Calculated maximum zone-centre phonon frequency without LO shift, density and Debye temperature for crystals of three elements

We use UPET 0.3.1 to calculate, with PET-OMat-S, the maximum zone-centre phonon frequency without LO shift, density and Debye temperature of 18 crystals of three elements. The table collects the results.

```
crystal   structure  max. phonon at Γ, no LO shift (cm⁻¹)  density (g/cm³)  elastic Debye temperature (K)
La2GaIn      P4/mmm                                   110              6.6                          186.8
Hg2TeSe        P3m1                                   146              7.4                          137.0
CrGeTe2       P-3m1                                   167              6.1                          222.6
TaNbTe8        P422                                   212              7.2                          137.6
Ni2AuIr        Pmmm                                   228             15.5                          312.1
TiCu2Mo        Pmmm                                   257              8.1                          355.6
Co3Rh2Ir         Cm                                   259             12.5                          401.7
Fe2CoCu        P2/m                                   302              8.5                          328.0
Ti2ZnSi        Pmmm                                   325              5.2                          396.2
TaNbAl6        C2/m                                   350              5.6                          526.2
Ti3NbSi4       Pmmm                                   381              4.8                          456.3
ZrTaSi2      Pmc2_1                                   421              8.3                          453.2
CrWSi4         Cmmm                                   462              7.5                          652.4
AlCd2O4      spinel                                   620              5.8                          333.8
Nb5C2N3        C2/m                                   648              7.8                          620.6
Tl2MoO6       P-31m                                   710              8.4                          359.8
Zr3Sn3N8       R-3m                                   749              6.4                          501.8
TaSbO5       Pmc2_1                                   957              6.4                          459.4
```

On the whole, the crystals with the higher maximum zone-centre phonon frequency without LO shift also have the higher Debye temperature. Tl2MoO6 and TaNbAl6 break the tendency. The maximum zone-centre phonon frequency without LO shift is higher for Tl2MoO6 (710 cm⁻¹, against 350 cm⁻¹), while the Debye temperature is lower for Tl2MoO6 (359.8 K, against 526.2 K). If we take the 3 crystals that contain tellurium, their Debye temperature averages 165.7 K. The rest average 422.9 K.